# Crystals of three elements, calculated mean nearest-neighbour distance and density

The table lists mean nearest-neighbour distance and density for 10 crystals of three elements, calculated with PBE in VASP. The mean atomic mass is not calculated but follows from the formula. Measured volumes are usually slightly smaller than those from PBE, so measured densities are slightly higher.

| crystal | structure | mean atomic mass (u) | mean nearest-neighbour distance (Å) | density (g/cm³) |
|---|---|---|---|---|
| In4Si3O12 | I-43d | 38.7 | 1.7552 | 4.98 |
| Sc5ZrN6 | C2/m | 33.3 | 2.2555 | 4.77 |
| GaIn5Sb6 | C2/m | 114.5 | 2.9890 | 6.73 |
| Al4SnC2 | R3m | 35.8 | 2.1629 | 3.77 |
| LuScN2 | C2/m | 62.0 | 2.2874 | 8.24 |
| Mg3SbAs | C2/m | 53.9 | 2.7377 | 3.70 |
| Fe3Co2Pt | P-3m1 | 80.1 | 2.4707 | 10.67 |
| ZrSi3O8 | R3m | 25.3 | 1.6477 | 2.08 |
| Li8CoO6 | P6_3cm | 14.0 | 1.9132 | 2.43 |
| GaAuTe2 | I4_1/amd | 130.5 | 2.9093 | 8.69 |

A larger mean nearest-neighbour distance tends to go with a higher mean atomic mass, with some exceptions. Sc5ZrN6 is an exception: its mean nearest-neighbour distance is larger than that of In4Si3O12 (2.2555 Å against 1.7552 Å), yet its mean atomic mass is lower (33.3 u against 38.7 u). The mean nearest-neighbour distance is largest for GaIn5Sb6 (2.9890 Å) and smallest for ZrSi3O8 (1.6477 Å).